Sheets that contain sulfur compared by effective hole mass, ionisation energy and electron affinity

The table lists the effective hole mass, ionisation energy and electron affinity of 6 sheets that contain sulfur, calculated with optB86b-vdW in VASP. A separate method, PBE+D3(BJ), was used to relax the structures first.

| crystal | form | hole mass (mₑ) | ionisation energy (eV) | electron affinity (eV) |
|---|---|---|---|---|
| HfS2 | 3 layers | 0.26 | 6.4 | 5.38 |
| MoS2 | 3 layers | 0.76 | 5.5 | 4.47 |
| ZrS2 | single layer | 0.26 | 6.5 | 5.43 |
| SnS2 | single layer | 0.46 | 6.9 | 5.36 |
| Mo2Se3S | 2 layers | 1.38 | 5.6 | 4.42 |
| WSeS | single layer | 0.47 | 5.5 | 3.71 |

As a tendency, the electron affinity is smaller where the effective hole mass is larger. MoS2 breaks this tendency: its effective hole mass is larger than that of WSeS (0.76 mₑ against 0.47 mₑ), yet its electron affinity is larger (4.47 eV against 3.71 eV).